All values in the following table come from PBE calculations in VASP and give the band gap, density, formation energy and lattice parameter c of 8 crystals of space group Pbcn.

| crystal | band gap (eV) | density (g/cm³) | formation energy (eV/atom) | c (Å) |
|---|---|---|---|---|
| Sc2O3 | 3.6 | 4.0 | -3.484 | 5.52 |
| SiO2 | 5.3 | 4.2 | -2.559 | 4.53 |
| ZrO2 | 4.2 | 5.4 | -3.430 | 5.27 |
| Ga2O3 | 2.1 | 6.3 | -1.758 | 5.19 |
| TaAlO4 | 3.3 | 7.3 | -2.932 | 4.81 |
| Nb2C | 0.0 | 7.8 | -0.562 | 5.44 |
| Mo2C | 0.0 | 9.0 | -0.186 | 5.22 |
| W2C | 0.0 | 16.6 | -0.065 | 5.23 |

The highest formation energy in the table belongs to W2C (-0.065 eV/atom), and the lowest to Sc2O3 (-3.484 eV/atom). Crystals with a higher density mostly have a higher formation energy as well, although the trend is not strict. One exception to this is ZrO2, which has a higher density than SiO2 (5.4 g/cm³ against 4.2 g/cm³), yet its formation energy of -3.430 eV/atom is lower than the -2.559 eV/atom of SiO2.